# Table of distance to the site's neighbours and substitution energy for silicon-doped crystals

For each of 7 silicon-doped crystals, the file records the distance to the site's neighbours and substitution energy as calculated with r2SCAN using the unnamed plane-wave code.

| crystal | crystal structure | defect | mean distance to neighbours (Å) | substitution energy (eV) |
|---|---|---|---|---|
| AlIn2As3 | P3m1 | Si-doped, cell of 48 atoms | 2.5612 | 1.68 |
| AlInBiAs | R3m | Si-doped, cell of 28 atoms | 2.5461 | 1.57 |
| GaIn2SbAs2 | P3m1 | Si-doped, cell of 36 atoms | 2.5240 | 1.57 |
| ZrZnN2 | P3m1 | Si-doped, cell of 36 atoms | 2.5113 | 4.27 |
| GaInAsP | R3m | Si-doped, cell of 28 atoms | 2.4920 | 2.06 |
| ZnS | P6_3mc | Si-doped, cell of 48 atoms | 2.4075 | 4.83 |
| Al5As2P3 | I-4m2 | Si-doped, cell of 50 atoms | 2.3714 | 2.09 |

The largest distance to the site's neighbours in the table belongs to Si-doped AlIn2As3 (2.5612 Å), and the smallest to Si-doped Al5As2P3 (2.3714 Å). In most cases, the entries with a larger distance to the site's neighbours are those with a lower substitution energy.

The trend does not hold for Si-doped AlIn2As3 and Si-doped GaIn2SbAs2. Although Si-doped AlIn2As3 has the larger distance to the site's neighbours of the two (2.5612 Å versus 2.5240 Å), its substitution energy of 1.68 eV is higher than that of Si-doped GaIn2SbAs2 (1.57 eV). Of the crystals in the table, 4 contain indium. Their mean distance to the site's neighbours is 2.5308 Å, whereas the others average 2.4301 Å.